## A comparison of change in volume per atom and distance to the site's neighbours among point defects in crystals that contain phosphorus

The entries of the following table give the change in volume per atom and distance to the site's neighbours of 13 point defects in crystals that contain phosphorus, as computed with r2SCAN in the unnamed plane-wave code.

| crystal | crystal structure | defect | change in volume (%) | mean distance to neighbours (Å) |
|---|---|---|---|---|
| Nb4As3P | C2 | C-doped, cell of 32 atoms | -2.12 | 2.3984 |
| AlGa3PN3 | Cm | 16.7% Zn | -1.57 | 2.1160 |
| GaInAsP | I2_12_12_1 | 25% Cd | -0.33 | 2.5878 |
| InTlP2 | Cm | Ge-doped, −2% biaxial strain in the (11-20) plane, cell of 36 atoms | -0.26 | 2.4080 |
| GaP | zinc blende | Pd-doped, cell of 54 atoms | -0.17 | 2.3424 |
| Al2Ga2AsP3 | Cm | Si-doped, cell of 32 atoms | -0.04 | 2.3953 |
| In6SbAs2P3 | P31m | Sn-doped, cell of 36 atoms | 0.90 | 2.6643 |
| In6As5P | P3m1 | Sb-doped, cell of 48 atoms | 0.93 | 2.7630 |
| Mg2PN3 | Cmc2_1 | 12.5% As | 1.34 | 1.7786 |
| Sr2Cu6P5 | I4/mmm | 20% As | 2.61 | 2.4845 |
| Zn2Ge2As3P | C2 | Bi-doped, cell of 32 atoms | 2.84 | 2.7249 |
| Ga2AsP | Pmn2_1 | Te-doped, cell of 32 atoms | 3.26 | 2.6809 |
| AuPO4 | C2/c | 4.17% Se | 6.58 | 2.1963 |

Comparing the change in volume per atom with the distance to the site's neighbours across the table reveals no clear trend.